### Calculated values for sheets that contain sulfur, ionisation energy, electron affinity and minimum direct gap

For 8 sheets that contain sulfur we calculated the ionisation energy, electron affinity and minimum direct gap with HSE06@PBE, using GPAW. The results are collected in the table below. The structures used here were first relaxed with rev-vdW-DF2. The tabulated values were then calculated on those fixed structures.

| crystal | form | ionisation energy (eV) | electron affinity (eV) | minimum direct gap (eV) |
|---|---|---|---|---|
| Ge4Se3S | single layer | 4.76 | 3.09 | 1.83 |
| GeS | 4 layers | 5.23 | 3.34 | 1.96 |
| GePbS3 | single layer | 6.45 | 3.36 | 3.11 |
| WS2 | 5 layers | 5.33 | 3.74 | 2.34 |
| SnSO4 | 2 layers | 8.84 | 3.81 | 5.04 |
| GaSBr | 2 layers | 6.99 | 4.74 | 2.34 |
| Ge2Sb2S5 | 2 layers | 5.56 | 4.79 | 0.77 |
| ZrSeS | 3 layers | 6.30 | 4.81 | 2.31 |

Of the crystals listed, SnSO4 has the largest minimum direct gap (5.04 eV) and Ge2Sb2S5 has the smallest minimum direct gap (0.77 eV). The table shows a positive tendency between ionisation energy and minimum direct gap. A higher ionisation energy mostly comes with a larger minimum direct gap. Ge2Sb2S5 and GeS go against this tendency. The ionisation energy of Ge2Sb2S5 (5.56 eV) is higher than that of GeS (5.23 eV), yet its minimum direct gap (0.77 eV) is smaller than the minimum direct gap of GeS (1.96 eV). For the 4 crystals that contain germanium, the mean minimum direct gap comes to 1.92 eV. For all others it comes to 3.01 eV.